# Table of band gap, maximum atomic spin moment and volume per atom for crystals that contain chlorine

Below are the band gap, maximum atomic spin moment and volume per atom of 8 crystals that contain chlorine. All values come from optB88-vdW calculations run in SIESTA.

```
crystal     structure  band gap (eV)  max. spin moment of an atom (μB)  volume per atom (Å³)
MnCl2            C2/m            1.9                              4.58                22.508
MnPbCl6          Pmma            0.0                              3.85                27.020
TiFeCl6            R3            0.0                              3.56                21.800
FeClO            Pmmn            0.0                              3.54                16.266
FeCl2            Pnn2            0.0                              3.48                20.151
CoCl2        fluorite            0.6                              2.47                19.071
Rb2ZnNiCl6      P-3m1            1.2                              1.43                24.765
ZrTiCl6         P-31m            0.0                              0.53                24.925
```

The largest volume per atom in the table belongs to MnPbCl6, at 27.020 Å³, and the smallest to FeClO, at 16.266 Å³. Here the band gap shows no consistent relation to the volume per atom.

The 3 crystals that contain iron have a mean volume per atom of 19.406 Å³, the others one of 23.658 Å³. Rb2ZnNiCl6 and ZrTiCl6 show that a similar volume per atom need not mean a similar band gap. The volumes per atom are 24.765 Å³ and 24.925 Å³, the band gaps 1.2 eV and 0.0 eV.